Here we compare 9 crystals that contain tungsten in terms of their volume per atom and density. The values were computed with PBE, using the unnamed code. The mean atomic mass is included for reference. It comes from the formula, not from the calculations.

| crystal | mean atomic mass (u) | volume per atom (Å³) | density (g/cm³) |
|---|---|---|---|
| ScW (CsCl type) | 114.4 | 18.49 | 10.27 |
| WMo2Ge6 (Fmmm) | 90.2 | 15.40 | 9.72 |
| W2S (P6_3/mmc) | 133.2 | 15.03 | 14.72 |
| TiW2 (P-3m1) | 138.5 | 16.61 | 13.85 |
| W3Se (P6_3/mmc) | 157.6 | 16.94 | 15.45 |
| WMoGe4 (P4/mmm) | 95.1 | 15.41 | 10.24 |
| W2MoC4 (P-6m2) | 73.1 | 10.24 | 11.86 |
| Cr3W (Cu3Au type) | 85.0 | 13.11 | 10.76 |
| V2W (R-3m) | 95.2 | 14.89 | 10.62 |

In this set, no crystal exceeds ScW in volume per atom (18.49 Å³), and none falls below W2MoC4 (10.24 Å³). On the whole, the volume per atom is larger in crystals whose mean atomic mass is higher, although not in every case. The tendency breaks down for W2S and WMoGe4: W2S has the higher mean atomic mass of the two (133.2 u against 95.1 u), yet its volume per atom (15.03 Å³) is smaller than that of WMoGe4 (15.41 Å³). For the 3 crystals that contain molybdenum, the volume per atom averages 13.68 Å³. The other crystals in the table average 15.84 Å³.

Volumes from PBE tend to be slightly larger than measured values, so the densities come out slightly too low.